We start from 10 films with (110) faces. For each of them the table gives the mean nearest-neighbour distance and work function, calculated at the PBE level with SIESTA.

```
crystal       crystal structure                    film  mean nearest-neighbour distance (Å)  work function (eV)
MgRh(110)             CsCl type                   8.8 Å                               2.6855                3.89
TiRu(110)             CsCl type                   4.4 Å                               2.5352                4.01
FeNi(110)                     –  9 Å, Fe at the surface                               2.4863                4.15
Ru(110)                     fcc                   6.7 Å                               2.5775                4.09
TiNbRu2(110)                  –  9 Å, Nb at the surface                               2.6200                4.14
MnNiSb(110)        half-Heusler                  10.4 Å                               2.5128                4.29
MgAu(110)             CsCl type                   9.2 Å                               2.8310                3.67
In(110)                     bcc                  16.2 Å                               3.2883                3.67
Li(110)                     fcc                   6.1 Å                               2.9728                2.35
ScInN2(110)              P4/mmm                   6.9 Å                               2.2541                3.75
```

In most cases, the crystal with the larger mean nearest-neighbour distance has the smaller work function. The tendency does not hold for TiNbRu2(110) and ScInN2(110). The mean nearest-neighbour distance of TiNbRu2(110) is larger, 2.6200 Å against 2.2541 Å, but its work function, 4.14 eV, is larger than that of ScInN2(110), 3.75 eV. The work function ranges from 2.35 eV for Li(110) to 4.29 eV for MnNiSb(110).